Volume per atom, band gap and formation energy computed for crystals that contain zinc

Calculated quantities: volume per atom, band gap and formation energy. Set: 17 crystals that contain zinc. Method: PBEsol. Program: Quantum ESPRESSO 7.5.

| crystal | structure | volume per atom (Å³) | band gap (eV) | formation energy (eV/atom) |
|---|---|---|---|---|
| La4MgZnO8 | Cmmm | 13.45 | 1.445 | -3.03 |
| Mg6ZnO7 | R-3m | 9.41 | 3.508 | -2.58 |
| Zn2BeF6 | C222 | 18.51 | 5.003 | -2.52 |
| ZnAl4CuO8 | F-43m | 9.47 | 0.000 | -2.51 |
| La3ZnO4 | P-43m | 21.98 | 0.000 | -2.42 |
| ZnGeO3 | R3c | 9.56 | 1.698 | -1.60 |
| MgZn3Cd2O6 | P1 | 13.15 | 0.471 | -1.49 |
| Zn2PF | P-6m2 | 16.44 | 0.000 | -0.84 |
| Mg2Zn2Te2SeS | Pm | 26.19 | 1.085 | -0.76 |
| ZnCd7Se8 | P3m1 | 27.49 | 0.505 | -0.56 |
| TiZn2Pd | Heusler | 14.04 | 0.000 | -0.41 |
| ZnNiPd2 | P4/mmm | 13.09 | 0.000 | -0.28 |
| LiZn2 | P6/mmm | 14.16 | 0.000 | -0.16 |
| LaZnCo2Ni2 | Ama2 | 14.24 | 0.000 | -0.15 |
| ZnAgSb | half-Heusler | 21.27 | 0.000 | 0.08 |
| ZnGeN2 | Ima2 | 13.36 | 0.000 | 0.13 |
| ZnAlGe | P4mm | 17.25 | 0.000 | 0.18 |

Of all entries, ZnAlGe has the highest formation energy, 0.18 eV/atom, and La4MgZnO8 the lowest, -3.03 eV/atom. On the whole, formation energy decreases as band gap increases. Entries with a larger band gap mostly show a lower formation energy. ZnCd7Se8 and ZnAl4CuO8 deviate from this tendency. ZnCd7Se8 has the larger band gap of the two (0.505 eV against 0.000 eV), yet its formation energy is higher than that of ZnAl4CuO8 (-0.56 eV/atom against -2.51 eV/atom).